### Band gaps of crystals that contain lead

We calculate the band gaps of 8 crystals that contain lead with vdW-DF2, using SIESTA, and collect the results below. A prior PBEsol relaxation fixes the structures used here. The formula alone sets the mean atomic mass, so this column is not a calculated result.

```
crystal                 mean atomic mass (u)  band gap (eV)
HgSnPb2 (Cm)                           183.4          0.000
PbTe (rock salt)                       167.4          0.823
LaRu3Pb2 (P6/mmm)                      142.8          0.000
SnPb4TeSe4 (R3m)                       139.1          0.394
Pb2SeS (Pmm2)                          131.4          0.408
Ni3PtSiPb (P3m1)                       101.1          0.000
Ba2CaNb4PbO12 (I4/mmm)                  54.3          0.000
SrTi2PbO6 (I-42m)                       48.7          1.966
```

We see no clear trend linking the band gap to the mean atomic mass in these data.